### Calculated band gaps for crystals of space group I4_1/a

This table covers 9 crystals of space group I4_1/a. Its columns give the band gaps. The numbers come from PBEsol calculations run in the unnamed code. Note the mean atomic mass in the table. It depends only on the formula and is not a calculation result.

| crystal | band gap (eV) | mean atomic mass (u) |
|---|---|---|
| ZrHfO4 | 4.26 | 55.6 |
| Li4HN | 1.93 | 7.1 |
| WPbO4 | 3.16 | 75.8 |
| ZnMoO4 | 1.60 | 37.6 |
| WPbSe4 | 0.26 | 117.8 |
| AgIO4 | 0.00 | 49.8 |
| NbO2 | 0.40 | 41.6 |
| WPbS4 | 0.72 | 86.5 |
| LuNbO4 | 3.72 | 55.3 |

The band gap does not rise or fall in any clear way with the mean atomic mass. For these crystals, the two seem unrelated. Which crystal has the largest band gap? The answer is ZrHfO4, with 4.26 eV. The smallest band gap is found for AgIO4, with 0.00 eV.